Listed below are the volume per atom, density and Young's modulus of 12 crystals that contain ruthenium. All values were calculated with SevenNet-l3i5 using SevenNet.

| crystal | structure | volume per atom (Å³) | density (g/cm³) | Young's modulus (GPa) |
|---|---|---|---|---|
| Ce4Fe2IrRuSi4 | I-42m | 19.179 | 7.776 | 84.07 |
| HfIrRu2O8 | P2/m | 11.304 | 8.579 | 224.23 |
| RhRu3 | Pmmn | 13.950 | 12.085 | 205.56 |
| Ta2CoRu | P4/mmm | 15.100 | 14.348 | 73.91 |
| Al8Cu2PtRu | C2 | 15.481 | 5.713 | 58.84 |
| ZnCoRuSi | F-43m | 12.334 | 8.531 | 91.10 |
| Zn2Co2Ru2SiGe | P-4m2 | 12.633 | 9.062 | 68.81 |
| TiTa2RuO8 | P2/m | 11.509 | 7.681 | 188.67 |
| HfRu2MoO8 | P2/m | 11.676 | 7.165 | 176.77 |
| BaCuRuAs2 | I-4m2 | 21.150 | 7.094 | 64.34 |
| Sc2TaNbFe2Ru2 | Pma2 | 15.525 | 9.060 | 115.61 |
| PdRuSi2 | P2_1 | 13.549 | 8.079 | 124.53 |

A Young's modulus of 224.23 GPa is calculated for HfIrRu2O8, the highest value in the table. The lowest, 58.84 GPa, belongs to Al8Cu2PtRu. The volume per atom mostly decreases as the Young's modulus increases. This does not hold for Sc2TaNbFe2Ru2 and Zn2Co2Ru2SiGe. The Young's modulus of Sc2TaNbFe2Ru2 is higher, 115.61 GPa against 68.81 GPa, while its volume per atom is larger, 15.525 Å³ against 12.633 Å³. Crystals that contain oxygen, 3 in number, have a mean Young's modulus of 196.56 GPa. For the others the mean is 98.53 GPa.